Calculated values of minimum direct gap, electron affinity and ionisation energy: films with (010) faces

Calculated minimum direct gap, electron affinity and ionisation energy are given below for 6 films with (010) faces. All values were obtained with r2SCAN+D4 using VASP 6.6.1. Before these calculations, the structures had been relaxed using PBEsol.

```json
[
  {"crystal": "Al2GaInN4(010)", "crystal structure": "Cm", "film": "8.1 Å", "minimum direct gap (eV)": 1.8, "electron affinity (eV)": 3.820, "ionisation energy (eV)": 5.66},
  {"crystal": "Ag2Te(010)", "crystal structure": "P2_1/c", "film": "4.4 Å", "minimum direct gap (eV)": 0.5, "electron affinity (eV)": 3.853, "ionisation energy (eV)": 4.35},
  {"crystal": "BiSb3Te4Se2(010)", "crystal structure": "Cm", "film": "8.4 Å", "minimum direct gap (eV)": 1.0, "electron affinity (eV)": 4.098, "ionisation energy (eV)": 5.02},
  {"crystal": "Sr2CN2Cl2(010)", "crystal structure": "C2/m", "film": "6.3 Å", "minimum direct gap (eV)": 3.6, "electron affinity (eV)": 1.145, "ionisation energy (eV)": 4.75},
  {"crystal": "CdBiBrO2(010)", "crystal structure": "P2_1/m", "film": "8.4 Å", "minimum direct gap (eV)": 3.3, "electron affinity (eV)": 3.234, "ionisation energy (eV)": 6.55},
  {"crystal": "Zn3Hg2SeS4(010)", "crystal structure": "Imm2", "film": "4.0 Å", "minimum direct gap (eV)": 1.8, "electron affinity (eV)": 3.623, "ionisation energy (eV)": 5.46}
]
```

The minimum direct gap is largest for Sr2CN2Cl2(010), at 3.6 eV, and smallest for Ag2Te(010), at 0.5 eV. As a rule, though not always, a larger electron affinity comes with a smaller minimum direct gap. BiSb3Te4Se2(010) does not follow this pattern: its electron affinity is larger than that of Ag2Te(010) (4.098 eV against 3.853 eV), yet its minimum direct gap is larger (1.0 eV against 0.5 eV). The electron affinity of Al2GaInN4(010), 3.820 eV, is close to that of Ag2Te(010), 3.853 eV. Their minimum direct gap, however, is quite different, at 1.8 eV and 0.5 eV.